## Maximum atomic spin moment and mean nearest-neighbour distance of films that contain aluminium

Listed below are maximum atomic spin moment and mean nearest-neighbour distance for 19 films that contain aluminium. None of the values is measured, since all come from PBEsol calculations in VASP 6.6.1.

| crystal | crystal structure | film | max. spin moment of an atom (μB) | mean nearest-neighbour distance (Å) |
|---|---|---|---|---|
| Mn2AlCo(110) | F-43m | 4.0 Å | 3.74 | 2.49 |
| MnAlNi2(110) | Heusler | 4.0 Å | 3.65 | 2.41 |
| MnAl2Cu(110) | P4/mmm | 4.0 Å | 2.96 | 2.51 |
| AlFeCo2(110) | – | 8 Å, Al at the surface | 2.61 | 2.37 |
| MnAlGe(100) | P4/nmm | 7.7 Å | 2.60 | 2.47 |
| AlFe2Co(110) | P4/mmm | 7.7 Å | 2.41 | 2.39 |
| AlFe3(110) | Fm-3m | 4.0 Å | 2.30 | 2.38 |
| AlFe(110) | CsCl type | 8.0 Å | 1.99 | 2.47 |
| AlCoRu(001) | Cmcm | 8.5 Å | 1.58 | 2.41 |
| AlCoNiRu(110) | F-43m | 4.1 Å | 1.53 | 2.43 |
| AlCo2Rh(110) | Pmmm | 6.3 Å | 1.45 | 2.50 |
| Al3Fe2(110) | – | 7 Å, Fe at the surface | 1.22 | 2.33 |
| AlCo(11-20) | WC type | 6.8 Å | 1.01 | 2.38 |
| Al2CoNiCu2(10-10) | – | 7 Å, Co at the surface | 1.00 | 2.41 |
| Al3Co(11-20) | R-3m | 5.6 Å | 0.97 | 2.45 |
| Al2CoIr(110) | P4/mmm | 4.1 Å | 0.89 | 2.46 |
| TiAlCo(001) | – | 8 Å, Ti at the surface | 0.81 | 2.51 |
| Ti2Al7(311) | – | 11 Å, Ti at the surface | 0.56 | 2.71 |
| Al2CoPt(001) | P2_1 | 14.2 Å | 0.55 | 2.42 |

Of the crystals listed, Mn2AlCo(110) has the largest maximum atomic spin moment, at 3.74 μB. The smallest maximum atomic spin moment belongs to Al2CoPt(001), at 0.55 μB. The table shows no clear relation between the mean nearest-neighbour distance and the maximum atomic spin moment.